The mean nearest-neighbour distance, density and formation energy of 10 crystals that contain gallium in this table come from r2SCAN+rVV10 calculations in VASP. Mean atomic mass is fixed by the formula, so it is not a result of these calculations.

| crystal | structure | mean atomic mass (u) | mean nearest-neighbour distance (Å) | density (g/cm³) | formation energy (eV/atom) |
|---|---|---|---|---|---|
| Ga4GeTe7 | P-3m1 | 104 | 2.7752 | 6.32 | -0.188 |
| Al2GaB3N6 | P3m1 | 20 | 1.7202 | 4.06 | -0.508 |
| Cr2GaC | P6_3/mmc | 46 | 2.1178 | 7.13 | -0.053 |
| LiGa2Pt | Heusler | 85 | 2.6356 | 10.06 | -0.658 |
| GaB5PN5 | P3m1 | 19 | 1.6252 | 3.36 | -0.420 |
| Al2Ga2PN3 | Cm | 33 | 1.9766 | 4.28 | -0.828 |
| Ga2Fe2Te5 | P-3m1 | 99 | 2.6559 | 5.98 | -0.119 |
| AlGaSbN | R3m | 58 | 2.1032 | 5.21 | -0.172 |
| Ga2HgS4 | I-4 | 67 | 2.3207 | 4.96 | -0.724 |
| AlGa3Ir4 | Im-3m | 126 | 2.6091 | 15.26 | -0.603 |

The largest mean nearest-neighbour distance belongs to Ga4GeTe7 (2.7752 Å), the smallest to GaB5PN5 (1.6252 Å). The mean nearest-neighbour distance and the mean atomic mass tend to rise together: a larger mean nearest-neighbour distance mostly comes with a higher mean atomic mass. Compare Ga2Fe2Te5 and AlGa3Ir4: the mean nearest-neighbour distance is larger for Ga2Fe2Te5 (2.6559 Å, against 2.6091 Å), but the mean atomic mass is lower (99 u, against 126 u).